This table holds calculated values of the elastic constant C33, Poisson's ratio and maximum zone-centre phonon frequency without LO shift for 8 crystals that contain iodine. The calculations were done in GPAW at the PBE+D3(BJ) level.

| crystal | structure | C33 (GPa) | Poisson's ratio | max. phonon at Γ, no LO shift (cm⁻¹) |
|---|---|---|---|---|
| Mg2PI | R3m | 37 | 0.34 | 413 |
| ZrPI | P3m1 | 51 | 0.20 | 320 |
| HfPI | P3m1 | 48 | 0.20 | 306 |
| MgHgI4 | P-4m2 | 15 | 0.32 | 300 |
| MgI2 | R-3m | 23 | 0.25 | 267 |
| Sb2I3Cl3 | P31m | 16 | 0.27 | 209 |
| CdHgI4 | P-4m2 | 15 | 0.32 | 161 |
| CdI2 | R-3m | 22 | 0.28 | 133 |

There is a general tendency for the elastic constant C33 to be higher in crystals whose maximum zone-centre phonon frequency without LO shift is higher. Not every pair follows this. Although MgHgI4 has a higher maximum zone-centre phonon frequency without LO shift than CdI2 (300 cm⁻¹ against 133 cm⁻¹), its elastic constant C33 is lower (15 GPa against 22 GPa). The maximum zone-centre phonon frequency without LO shift of HfPI (306 cm⁻¹) is close to that of MgHgI4 (300 cm⁻¹). Their elastic constant C33, however, is quite different, 48 GPa for HfPI and 15 GPa for MgHgI4. The 3 crystals that contain phosphorus have a mean maximum zone-centre phonon frequency without LO shift of 346 cm⁻¹, while the others have a mean of 214 cm⁻¹.